The table lists the volume per atom, shear modulus, density and bulk modulus of 13 crystals that contain magnesium, calculated with PET-MAD-S 1.6 in UPET 0.3.1.

| crystal | structure | volume per atom (Å³) | shear modulus (GPa) | density (g/cm³) | bulk modulus (GPa) |
|---|---|---|---|---|---|
| MgHfB4 | Immm | 9.7 | 141.99 | 7.0 | 162 |
| MgO | P6_3/mmc | 11.0 | 70.96 | 3.0 | 135 |
| MgPdPt2N3F3 | Pm | 13.1 | 31.52 | 7.9 | 90 |
| MgHfZn4 | Pmma | 16.1 | 48.73 | 8.0 | 87 |
| Mg2AgAu | Heusler | 17.6 | 29.58 | 8.3 | 78 |
| Mg4Ag3Au | Im-3m | 17.7 | 31.13 | 7.2 | 73 |
| MgCu3SeS3 | Pm | 19.3 | 14.32 | 4.2 | 74 |
| MgZn2CdS4 | P3m1 | 21.8 | 23.10 | 3.8 | 65 |
| Mg3AsP | Cmme | 22.4 | 41.69 | 2.7 | 57 |
| MgPb2SeS2 | P3m1 | 24.6 | 29.07 | 6.6 | 58 |
| LuMg | WC type | 26.1 | 14.24 | 6.3 | 41 |
| Mg4TeSe2S | I-42m | 27.0 | 17.53 | 3.2 | 47 |
| MgAlSe2I | P2/m | 27.7 | 19.74 | 4.0 | 34 |

The shear modulus is highest for MgHfB4 and lowest for LuMg, at 141.99 GPa and 14.24 GPa respectively. Crystals with a larger volume per atom tend to have a lower shear modulus. A deviation: Mg3AsP has volume per atom 22.4 Å³ and shear modulus 41.69 GPa, while Mg2AgAu has volume per atom 17.6 Å³ and shear modulus 29.58 GPa. Although the volume per atom of Mg3AsP is larger, its shear modulus is higher.